**Table of lattice parameter c, mean nearest-neighbour distance and Fermi velocity for crystals of the CdI2 type**

Using VASP with PBE, lattice parameter c, mean nearest-neighbour distance and Fermi velocity were calculated for 11 crystals of the CdI2 type. The table gives the results.

| crystal | c (Å) | mean nearest-neighbour distance (Å) | mean Fermi velocity (×10⁵ m/s) |
|---|---|---|---|
| V2B | 4.59 | 2.104 | 2.9 |
| Nb2B | 5.04 | 2.267 | 3.7 |
| Sc2C | 5.67 | 2.281 | 2.1 |
| MnCo2 | 6.01 | 2.429 | 2.7 |
| MgSi2 | 4.90 | 2.539 | 8.7 |
| RhRu2 | 6.62 | 2.656 | 5.2 |
| SrSi2 | 5.16 | 2.681 | 6.1 |
| LiAg2 | 6.88 | 2.781 | 11.0 |
| Nb2W | 2.83 | 2.817 | 4.8 |
| MgAl2 | 7.19 | 2.891 | 11.6 |
| Al2Sn | 7.16 | 2.911 | 13.4 |

At 2.911 Å, the mean nearest-neighbour distance of Al2Sn is the largest in the set, while V2B sits at the bottom with 2.104 Å. In general, Fermi velocity and mean nearest-neighbour distance go up together here, with a few departures. Not every pair fits. MgSi2 has 8.7 ×10⁵ m/s for the Fermi velocity and Nb2W has 4.8 ×10⁵ m/s, but the mean nearest-neighbour distance of MgSi2 (2.539 Å) is smaller than that of Nb2W (2.817 Å). A further exception: V2B has the higher Fermi velocity (2.9 ×10⁵ m/s against 2.1 ×10⁵ m/s for Sc2C), but its mean nearest-neighbour distance (2.104 Å) is smaller than the 2.281 Å of Sc2C.